## Table of c-axis phonon-limited resistivity at 300 K, basal-plane Drude plasma energy and elastic constant C11 for crystals that contain ruthenium

We ran PBEsol calculations in the unnamed plane-wave code for 13 crystals that contain ruthenium. The table shows the resulting c-axis phonon-limited resistivity at 300 K, basal-plane Drude plasma energy and elastic constant C11.

```
crystal    structure  c-axis phonon-limited resistivity at 300 K (μΩ cm)  basal-plane Drude plasma energy (eV)  C11 (GPa)
Al3NiCuRu       P4mm                                                  15                                   5.6        252
Ta2CuRu       I4/mmm                                                  31                                   5.8        260
Al2CuRu       P4/mmm                                                  11                                   5.9        268
AlCu2Ru        P-3m1                                                  26                                   6.1        291
Ta2CuRu         P4mm                                                  32                                   4.1        315
RuO2          rutile                                                  41                                   3.6        315
TiAlNiRu        P4mm                                                  44                                   4.3        320
TaAl3Ru2        P4mm                                                  94                                   3.2        336
Nb3AlRu2      P4/mmm                                                 102                                   5.0        354
Ti3Ru2Mo      P4/mmm                                                  16                                   5.9        364
RuMoGe         P-6m2                                                  15                                   5.0        449
NiIrRu2         P3m1                                                  10                                   7.0        575
IrRu2      CdI2 type                                                  11                                   9.9        716
```

The elastic constant C11 is highest for IrRu2 (716 GPa) and lowest for Al3NiCuRu (252 GPa). In this table, elastic constant C11 and basal-plane Drude plasma energy show no clear relation. Of the crystals listed, 5 contain copper. Their elastic constant C11 averages 277 GPa, against 429 GPa for the others.